Here are 15 crystals that contain antimony with their net spin moments per atom. The values come from WC calculations run in SIESTA. Structures: relaxed earlier with PBEsol, then used as they were. Mean atomic mass is listed for reference. It follows from the formula.

| crystal | structure | net moment per atom (μB) | mean atomic mass (u) |
|---|---|---|---|
| MnNiSb | I-4m2 | 0.000 | 78 |
| MnAuSb | I-4m2 | 0.000 | 125 |
| MnCuSb | I-4m2 | 0.000 | 80 |
| MnPdSb | I-4m2 | 0.000 | 94 |
| BaCrSb2 | I4/mmm | 0.000 | 108 |
| MnCoSb | I-4m2 | 0.000 | 79 |
| La2CoCuSb4 | P-4m2 | 0.128 | 111 |
| FeMoSbP | P3m1 | 0.273 | 76 |
| VMnSbAs | P3m1 | 0.954 | 76 |
| BaMnSbF | P4/nmm | 0.964 | 83 |
| MnCu2Sb | Heusler | 0.968 | 76 |
| MnNi2Sb | Heusler | 0.986 | 74 |
| MnPt2Sb | Heusler | 1.064 | 142 |
| MnPd2Sb | Heusler | 1.079 | 97 |
| CrSb | NiAs type | 1.368 | 87 |

Going down the group in MnNi2Sb 0.986 μB, MnPd2Sb 1.079 μB, MnPt2Sb 1.064 μB, the net spin moment per atom doesn't move in one direction all the way. I don't see any clear relation between mean atomic mass and net spin moment per atom in this table.